# Volume per atom and band gap for a set of crystals that contain magnesium

For 10 crystals that contain magnesium, volume per atom and band gap were calculated with AM05 using Quantum ESPRESSO. The results are given below. The mean atomic mass is not a calculated result. It follows from the chemical formula.

| crystal | structure | volume per atom (Å³) | mean atomic mass (u) | band gap (eV) |
|---|---|---|---|---|
| KMgF3 | cubic perovskite | 13.028 | 24.1 | 7.0 |
| MgO | rock salt | 9.429 | 20.2 | 4.6 |
| MgO | zinc blende | 12.076 | 20.2 | 3.5 |
| Y2MgO4 | I4/mmm | 11.862 | 38.0 | 3.1 |
| MgCdSe2 | P-4m2 | 27.473 | 73.7 | 1.5 |
| MgZn3Se4 | P3m1 | 23.384 | 67.0 | 1.4 |
| MgZn2O3 | I-4m2 | 11.893 | 33.8 | 1.4 |
| MgHgTe2 | I-42d | 34.511 | 120.0 | 0.8 |
| MgAu | CsCl type | 17.290 | 110.6 | 0.0 |
| Mg3Al | Cu3Au type | 20.785 | 25.0 | 0.0 |

A larger volume per atom mostly goes with a higher mean atomic mass in this table. Compared with Y2MgO4, KMgF3 has a larger volume per atom (13.028 Å³ against 11.862 Å³) but a lower mean atomic mass (24.1 u against 38.0 u), contrary to the tendency. Averaged over the 4 entries that contain oxygen, the volume per atom is 11.315 Å³, compared with 22.745 Å³ for the rest. AM05 usually underestimates band gaps relative to measurement.